This table holds calculated density and band gap for 9 crystals that contain thallium. The calculations used r2SCAN+SOC and were run in the unnamed code.

| crystal | structure | density (g/cm³) | band gap (eV) |
|---|---|---|---|
| TlAgS | Pnma | 7.87 | 0.605 |
| TlCu2BSe4 | I-4 | 6.50 | 0.201 |
| RbTlTe2 | P6_3/mmc | 5.96 | 0.000 |
| TlCuTe2 | I-42d | 6.93 | 0.000 |
| TlCuSe2 | I-42d | 6.92 | 0.000 |
| TlAgSe | Pnma | 8.79 | 0.737 |
| Tl3Au | Pm-3n | 12.74 | 0.000 |
| TlAgTe | Pnma | 8.58 | 0.648 |
| Tl2BC2 | I4/mmm | 9.65 | 0.000 |

In this table, the density and the band gap show no clear relation. Along TlAgS 7.87 g/cm³, TlAgSe 8.79 g/cm³, TlAgTe 8.58 g/cm³, where one element moves down its group, the density follows no steady trend. For the crystals that contain copper, 3 in all, the mean density comes to 6.78 g/cm³, against 8.93 g/cm³ for the remaining ones. Of the crystals in the table, Tl3Au has the highest density, at 12.74 g/cm³, and RbTlTe2 has the lowest density, at 5.96 g/cm³.